**Density of states near the Fermi level and Fermi velocity for crystals of four elements**

For 8 crystals of four elements I ran SCAN calculations in VASP 6.6.1. The table gives the resulting density of states near the Fermi level and Fermi velocity. Structural relaxation was done separately, with r2SCAN. The mean atomic mass follows from the formula alone.

| crystal | structure | DOS within 0.2 eV of the Fermi level (states/eV per atom) | mean Fermi velocity (×10⁵ m/s) | mean atomic mass (u) |
|---|---|---|---|---|
| HfTaCN | R3m | 0.29 | 7.81 | 96 |
| PtGeTeSe | P4/mmm | 0.36 | 10.64 | 119 |
| PtPbTeSe | P4/mmm | 0.40 | 10.12 | 152 |
| TaCuRhRu | P4mm | 0.43 | 3.99 | 112 |
| ZrTiSiGe | Pmmm | 0.45 | 3.85 | 60 |
| MnCoPdPt | Pmmm | 0.52 | 5.23 | 104 |
| CuIrWMo | Pmm2 | 0.64 | 4.19 | 134 |
| AlAgPtRh | Pmmm | 0.75 | 3.62 | 108 |

Where the Fermi velocity is higher, the density of states near the Fermi level is mostly lower. Compare MnCoPdPt and TaCuRhRu. The Fermi velocity of MnCoPdPt is higher (5.23 ×10⁵ m/s against 3.99 ×10⁵ m/s), but its density of states near the Fermi level, 0.52 states/eV per atom, is higher than that of TaCuRhRu, 0.43 states/eV per atom. Of all entries, AlAgPtRh has the highest density of states near the Fermi level (0.75 states/eV per atom) and HfTaCN the lowest (0.29 states/eV per atom).